**Calculated formation energy, lattice parameter a and density in crystals of space group Im-3m that contain niobium**

Here 9 crystals of space group Im-3m that contain niobium are listed with formation energy, lattice parameter a and density. These values were calculated in VASP with r2SCAN. The mean atomic mass is taken from the formula, not from the calculations.

| crystal | formation energy (eV/atom) | a (Å) | mean atomic mass (u) | density (g/cm³) |
|---|---|---|---|---|
| Ta3NbAl12 | -0.23 | 7.9396 | 60 | 6.4 |
| Ta7Nb | 0.01 | 6.6226 | 170 | 15.5 |
| TiNb3Al12 | -0.34 | 7.9330 | 41 | 4.3 |
| Ta3NbRh12 | -0.62 | 7.7386 | 117 | 13.4 |
| NbAg7 | 0.40 | 6.5576 | 106 | 10.0 |
| TaNb3Rh12 | -0.59 | 7.7383 | 106 | 12.1 |
| Ti3NbAl12 | -0.39 | 7.9170 | 35 | 3.7 |
| NbV3Rh12 | -0.45 | 7.6064 | 93 | 11.2 |
| Hf3NbAl12 | -0.38 | 8.0724 | 60 | 6.0 |

The lattice parameter a is largest for Hf3NbAl12 (8.0724 Å). It is smallest for NbAg7 (6.5576 Å). The lattice parameter a and the mean atomic mass tend to move in opposite directions in this table. One exception is Hf3NbAl12. Its lattice parameter a of 8.0724 Å exceeds the 7.9170 Å of Ti3NbAl12. Its mean atomic mass, 60 u, is nevertheless higher than the 35 u of Ti3NbAl12. Averaged over the 4 crystals that contain aluminium, the lattice parameter a is 7.9655 Å. Averaged over the others, it is 7.2527 Å.